We calculated the maximum zone-centre phonon frequency without LO shift, estimated Vickers hardness and mean nearest-neighbour distance of 10 crystals of space group Cm with PET-OMat-S in UPET. The results are collected in the table below.

| crystal | max. phonon at Γ, no LO shift (cm⁻¹) | estimated Vickers hardness (GPa) | mean nearest-neighbour distance (Å) |
|---|---|---|---|
| GaIn3Sb4 | 187 | 2.72 | 2.7860 |
| Ga3In4Sb4As3 | 220 | 3.72 | 2.6391 |
| AlGa5Sb6 | 304 | 4.17 | 2.6892 |
| Al8GaInAs10 | 370 | 5.71 | 2.4868 |
| Al3Ga3As4P2 | 411 | 6.31 | 2.4272 |
| Al4AsP3 | 423 | 6.72 | 2.3948 |
| GaIn2As2N | 531 | 5.06 | 2.2345 |
| Ge13C3 | 610 | 7.26 | 2.2233 |
| Al5InAs2N4 | 676 | 6.69 | 2.0412 |
| Si3Ge2SnC2 | 745 | 10.37 | 2.0806 |

The highest estimated Vickers hardness in the table belongs to Si3Ge2SnC2 (10.37 GPa), and the lowest to GaIn3Sb4 (2.72 GPa). The maximum zone-centre phonon frequency without LO shift and the estimated Vickers hardness tend to rise together: a higher maximum zone-centre phonon frequency without LO shift usually goes with a higher estimated Vickers hardness. GaIn2As2N and Al3Ga3As4P2 do not follow this tendency. GaIn2As2N has the higher maximum zone-centre phonon frequency without LO shift (531 cm⁻¹ against 411 cm⁻¹), but its estimated Vickers hardness is lower (5.06 GPa against 6.31 GPa). Calculations of this kind do not show whether all of these crystals can be made. Some of them exist only on paper.